### Computed minimum direct gap and formation energy of selected crystals that contain lead

For 18 crystals that contain lead, the minimum direct gap and formation energy were calculated with Quantum ESPRESSO 7.5 at the PBE level. The results are given in the table.

```
crystal	minimum direct gap (eV)	formation energy (eV/atom)
Ca2PbF6 (P-3m1)	5.036	-3.3970
SrSi2PbO6 (P4/mmm)	3.197	-2.2101
CaZrHfPbO6 (F-43m)	3.148	-2.7965
Pb2B2O5 (P-1)	2.912	-1.8960
ZrTiPb2O6 (I4mm)	2.851	-2.3915
CsPbI3 (Pnma)	2.545	-1.1851
In2PbO4 (Cc)	2.487	-1.3052
TaPb2BiO6 (Amm2)	2.053	-1.6626
CsPbBr3 (Amm2)	1.937	-1.4156
SnPb2S4 (Ama2)	1.837	-0.4480
CsPbBr3 (cubic perovskite)	1.791	-1.3987
HfTi2Pb3O9 (P4/mmm)	1.677	-2.3519
Cd3PbS4 (R3m)	1.433	-0.5592
MgPb2SeS2 (Immm)	1.377	-0.7695
Si2Ge3PbN8 (Pm)	1.229	-0.0897
Zn5Pb2SeS6 (R3m)	1.093	-0.6225
HgPb3S4 (R-3m)	0.669	-0.3970
Pb2SeS (R-3m)	0.468	-0.5610
```

A tendency is observed for the formation energy to be lower where the minimum direct gap is larger. A departure from this tendency is seen for CsPbI3 and HfTi2Pb3O9. Although the minimum direct gap of CsPbI3 (2.545 eV) is larger than that of HfTi2Pb3O9 (1.677 eV), its formation energy is higher, at -1.1851 eV/atom against -2.3519 eV/atom. For SnPb2S4 relative to MgPb2SeS2, too, the tendency is not observed. With 1.837 eV against 1.377 eV, the minimum direct gap of SnPb2S4 is larger, whereas its formation energy of -0.4480 eV/atom is higher than the value of -0.7695 eV/atom found for MgPb2SeS2. The 6 crystals that contain sulfur have a mean formation energy of -0.5595 eV/atom, while the mean for the others is -1.8417 eV/atom. Among the crystals listed, the formation energy is highest for Si2Ge3PbN8, at -0.0897 eV/atom, and lowest for Ca2PbF6, at -3.3970 eV/atom.

Calculations of this kind do not establish that every crystal listed can be made. Some of them exist only on paper.